# Crystals that contain oxygen: shear modulus, band gap, elastic constant C44 and effective electron mass

This table lists the shear modulus, band gap, elastic constant C44 and effective electron mass of 10 crystals that contain oxygen, calculated with PBEsol in the unnamed plane-wave code.

```
crystal       structure  shear modulus (GPa)  band gap (eV)  C44 (GPa)  electron mass (mₑ)
LaYAl2O6         P4/mmm                141.0           3.09     153.24                 0.5
Mg2TiSiO6            R3                100.9           3.48      88.34                 2.1
Li2TaNbO6           R-3                 99.2           2.85     110.65                 0.6
TaAlPb2O6         Fm-3m                 97.4           2.62     110.43                 0.3
Lu3AlO6             R-3                 76.6           4.27      72.05                 0.4
ZnIn2O4          spinel                 60.3           1.27      71.09                 0.2
ZnIn2SnO6            R3                 57.4           1.17      49.31                 0.2
Sr5Ta2Nb2O15      P-3m1                 52.8           3.11      31.30                 0.7
K3NaSe2O8         P-3m1                 17.6           3.82      14.63                 0.6
KCuO             I4/mmm                 15.0           1.21       8.79                 0.5
```

A higher elastic constant C44 goes, for most of the crystals, with a higher shear modulus. One case that departs from this is Li2TaNbO6, whose elastic constant C44 of 110.65 GPa exceeds the 88.34 GPa of Mg2TiSiO6, while its shear modulus of 99.2 GPa is lower than the 100.9 GPa of Mg2TiSiO6. Of the crystals listed, LaYAl2O6 has the highest elastic constant C44 (153.24 GPa) and KCuO the lowest (8.79 GPa). Of the crystals listed, 3 contain aluminium. Their mean elastic constant C44 is 111.91 GPa, against 53.44 GPa for the remainder.